# Point defects in crystals that contain carbon: density of states near the Fermi level, change in volume per atom and distance to the site's neighbours

Below are 14 point defects in crystals that contain carbon with their density of states near the Fermi level, change in volume per atom and distance to the site's neighbours, each calculated with PBEsol using the unnamed code.

```
crystal       crystal structure                      defect  DOS within 0.4 eV of the Fermi level (states/eV per atom)  change in volume (%)  mean distance to neighbours (Å)
Si5Ge4C                     R3m  Bi-doped, cell of 30 atoms                                                      0.137                  3.19                           2.6614
Si4GeC2                     R3m  Sn-doped, cell of 42 atoms                                                      0.236                  0.87                           2.5051
HfTiTa2Nb2C6               P3m1  Mo-doped, cell of 48 atoms                                                      0.328                 -0.77                           2.2325
Hf4WC5                     R-3m  Zr-doped, cell of 30 atoms                                                      0.197                  0.35                           2.3105
TaC                   rock salt                     3.7% Al                                                      0.293                 -0.43                           2.1675
TiTa3C4                   Pm-3m  Cl-doped, cell of 32 atoms                                                      0.302                  3.51                           2.4593
VMoC                      I-4m2                       25% W                                                      0.711                  0.07                           2.0545
HfNbC2                   P4/mmm   Y-doped, cell of 32 atoms                                                      0.282                  1.33                           2.3312
Si4GeSn2C5                   Cm   B-doped, cell of 36 atoms                                                      0.029                 -2.24                           1.7304
Hf3TaC4                  P4/mmm  Mn-doped, cell of 32 atoms                                                      0.228                 -0.70                           2.2511
TiVRuC                    P-3m1                    12.5% Ir                                                      0.694                  0.12                           2.7728
Zr4Ta3VC4N4                P3m1  Mo-doped, cell of 32 atoms                                                      0.604                 -0.72                           2.1938
NbW2Mo2C5                  P3m1  Fe-doped, cell of 40 atoms                                                      0.288                 -1.02                           2.1454
LaBC                       I4mm  Ba-doped, cell of 24 atoms                                                      0.421                  2.28                           3.0357
```

Ba-doped LaBC has the largest distance to the site's neighbours in the table (3.0357 Å), and B-doped Si4GeSn2C5 has the smallest (1.7304 Å). The change in volume per atom tends to be larger where the distance to the site's neighbours is larger. Mo-doped HfTiTa2Nb2C6 runs against this: its distance to the site's neighbours is larger than that of VMoC with 25% W (2.2325 Å against 2.0545 Å), but its change in volume per atom is smaller (-0.77 % against 0.07 %). For Sn-doped Si4GeC2 and Cl-doped TiTa3C4, the distance to the site's neighbours is close (2.5051 Å, 2.4593 Å), while the change in volume per atom is not (0.87 %, 3.51 %).